## Outward shift of the neighbours, maximum shift of a host atom and defect formation energy of point defects in crystals that contain silicon

The table below lists the outward shift of the neighbours, maximum shift of a host atom and defect formation energy of 15 point defects in crystals that contain silicon, calculated with PET-OMat-S in UPET.

| crystal | crystal structure | defect | mean outward shift of neighbours (Å) | max. shift of a host atom (Å) | defect formation energy (eV) |
|---|---|---|---|---|---|
| Si3Ge3N8 | P-6 | N-on-Si antisite, cell of 28 atoms | 0.0 | 0.3 | 9.65 |
| TiSiC2 | P3m1 | C-on-Si antisite (site 2 of 4), cell of 48 atoms | −0.3 | 0.3 | 4.17 |
| Si3Ge | Cm | Ge vacancy (site 3 of 3), cell of 23 atoms | −0.1 | 0.2 | 3.49 |
| Co3NiSi8 | Cmmm | Si-on-Co antisite (site 2 of 2), cell of 24 atoms | 0.1 | 0.1 | 3.07 |
| BeCo2Si | Heusler | Co-on-Be antisite, cell of 32 atoms | 0.1 | 0.1 | 1.79 |
| ZrCuSiP | P4/nmm | Si-on-Cu antisite, cell of 32 atoms | 0.0 | 0.1 | 1.72 |
| Si3Sn | R-3m | Si vacancy (next to 1 Si and 3 Sn), cell of 31 atoms | −0.3 | 0.5 | 1.35 |
| ZrHfCu2Si4 | P4mm | Si-on-Cu antisite, cell of 32 atoms | 0.0 | 0.1 | 0.49 |
| Ti5Si3 | P6_3/mcm | Si-on-Ti antisite (8-fold site), cell of 32 atoms | 0.0 | 0.1 | 0.36 |
| CoNi3Si8 | Pm-3m | Ni-on-Si antisite, cell of 24 atoms | 0.1 | 0.1 | 0.23 |
| CoAuSi2 | Pmn2_1 | Au vacancy, cell of 31 atoms | −0.2 | 0.5 | 0.13 |
| Li15Si4 | I-43d | Si vacancy, cell of 37 atoms | 0.1 | 0.2 | 0.08 |
| Si3Ge4Sn | R3m | Si-on-Sn antisite, cell of 32 atoms | −0.2 | 0.2 | −0.31 |
| Si5Ge4Sn3 | P3m1 | Ge-on-Sn antisite (site 3 of 3), cell of 36 atoms | −0.1 | 0.1 | −0.32 |
| Ca2Si3C | R32 | C vacancy, cell of 23 atoms | 0.2 | 0.4 | −0.69 |

The N-on-Si antisite in Si3Ge3N8 has the highest defect formation energy in the table, at 9.65 eV, whereas the lowest defect formation energy belongs to the C vacancy in Ca2Si3C, at −0.69 eV. Knowing the defect formation energy of a crystal in this table tells us little about its outward shift of the neighbours. Only neutral defects are included, and the energies assume that atoms are exchanged with the pure elements.